For 8 films with (110) faces that contain silicon I ran PBEsol calculations in VASP. The table shows the resulting net spin moment per atom, surface energy and mean nearest-neighbour distance.

| crystal | crystal structure | film | net moment per atom (μB) | surface energy (J/m²) | mean nearest-neighbour distance (Å) |
|---|---|---|---|---|---|
| HfCoIrSi2(110) | Cmme | 7.1 Å | 0.0 | 2.266 | 2.3308 |
| CoNiSi2(110) | Pmm2 | 6.5 Å | 0.0 | 1.518 | 2.2921 |
| CoNiSiGe(110) | Pmm2 | 6.7 Å | 0.0 | 1.307 | 2.3223 |
| CoSi(110) | CsCl type | 7.8 Å | 0.1 | 1.147 | 2.3207 |
| CrCo2Si(110) | Heusler | 7.9 Å | 0.6 | 2.455 | 2.3271 |
| MnCo2Si(110) | Heusler | 7.9 Å | 1.1 | 2.488 | 2.3498 |
| Fe2NiSi(110) | F-43m | 3.9 Å | 1.2 | 2.206 | 2.3641 |
| Mn2RuSi(110) | F-43m | 4.0 Å | 1.5 | 2.820 | 2.4153 |

In general, the net spin moment per atom and the mean nearest-neighbour distance go up together here. Where the net spin moment per atom is larger, the mean nearest-neighbour distance tends to be larger too. One case that doesn't fit is CoSi(110) compared with HfCoIrSi2(110). The net spin moment per atom of CoSi(110) is 0.1 μB and that of HfCoIrSi2(110) is 0.0 μB, but the mean nearest-neighbour distance of CoSi(110) (2.3207 Å) is smaller than the 2.3308 Å of HfCoIrSi2(110).